### Computed values for crystals of four elements: degree of spin polarisation near the Fermi level, density of states near the Fermi level and maximum atomic spin moment

I calculated the degree of spin polarisation near the Fermi level, density of states near the Fermi level and maximum atomic spin moment of 11 crystals of four elements with LDA, using VASP 6.6.1, and put the results in the table below. The structures were relaxed beforehand with r2SCAN, not with the method used for these values. The average atomic mass is fixed by the formula, so it doesn't depend on the calculations.

```
crystal     structure  degree of spin polarisation (%)  mean atomic mass (u)  DOS within 0.2 eV of the Fermi level (states/eV per atom)  max. spin moment of an atom (μB)
In2CuSnO6       P-6m2                             64.3                  50.8                                                      0.254                               0.5
Sr2ZrRuO6        I4/m                             68.2                  46.4                                                      0.321                               1.4
Sr2HfRuO6        I4/m                             68.1                  55.1                                                      0.328                               1.4
Mn2AlCo4Ge     P4/mmm                             93.6                  55.7                                                      0.419                               2.7
Ba2NbRuO6       Fm-3m                             43.9                  56.5                                                      0.428                               0.7
ZrRuPb2O6       Fm-3m                             31.9                  70.3                                                      0.434                               1.2
Sr2RuSnO6        I4/m                             91.9                  49.1                                                      0.480                               1.4
VCuCl2F          P2/m                             99.4                  40.9                                                      0.543                               2.5
VCuBr2F          P2/m                             99.6                  58.7                                                      0.617                               2.5
V2IrRuO6           R3                             99.9                  49.1                                                      0.652                               1.4
VCuI2F           P2/m                             90.9                  77.5                                                      0.711                               2.5
```

As a rough trend, the entries with a higher degree of spin polarisation near the Fermi level also have a larger maximum atomic spin moment. I'd point to V2IrRuO6 and VCuI2F as one exception. The degree of spin polarisation near the Fermi level is 99.9 % for V2IrRuO6 and 90.9 % for VCuI2F, while the maximum atomic spin moment is 1.4 μB for V2IrRuO6 and 2.5 μB for VCuI2F, so the maximum atomic spin moment of V2IrRuO6 is smaller despite its higher degree of spin polarisation near the Fermi level. Another exception is In2CuSnO6: its degree of spin polarisation near the Fermi level is higher than that of ZrRuPb2O6 (64.3 % against 31.9 %), yet its maximum atomic spin moment is smaller (0.5 μB against 1.2 μB). I find almost equal degree of spin polarisation near the Fermi level values for Sr2RuSnO6 and VCuI2F, 91.9 % and 90.9 %, but a clear gap in the maximum atomic spin moment, 1.4 μB against 2.5 μB.